Crystals that contain iridium: volume per atom and formation energy

The table lists the volume per atom and formation energy of 11 crystals that contain iridium, calculated with mBEEF in VASP 6.6.1. The mean atomic mass follows directly from the formula and was not calculated.

```
crystal    structure  volume per atom (Å³)  formation energy (eV/atom)  mean atomic mass (u)
LiCuIr2O6         R3                  10.0                       −0.93                  55.1
NaLiIr2O6         R3                  10.2                       −1.13                  51.0
IrRuO4          Cmmm                  10.5                       −1.04                  59.5
LiAgIr2O6         R3                  10.6                       −0.78                  59.5
LiAuIr2O6         R3                  10.7                       −0.64                  68.4
IrWO4           Cmmm                  11.0                       −1.41                  73.3
IrWO4         I4_1md                  11.0                       −1.36                  73.3
Al5Ir           Pmmm                  14.7                       −0.36                  54.5
HfAlIrRu       F-43m                  14.8                       −1.10                 124.7
HfInIrRu       F-43m                  16.2                       −0.68                 146.7
HfTlIrRu       F-43m                  16.6                       −0.33                 169.0
```

Volume per atom: maximum 16.6 Å³ (HfTlIrRu), minimum 10.0 Å³ (LiCuIr2O6). Mean atomic mass and volume per atom mostly rise together: a higher mean atomic mass usually means a larger volume per atom. This does not hold for LiAuIr2O6 and Al5Ir. The mean atomic mass of LiAuIr2O6, 68.4 u, exceeds the 54.5 u of Al5Ir, but the volume per atom of LiAuIr2O6 is smaller: 10.7 Å³ against 14.7 Å³. In the series LiCuIr2O6 10.0 Å³, LiAgIr2O6 10.6 Å³, LiAuIr2O6 10.7 Å³, one element moves down its group, and the volume per atom rises at each step.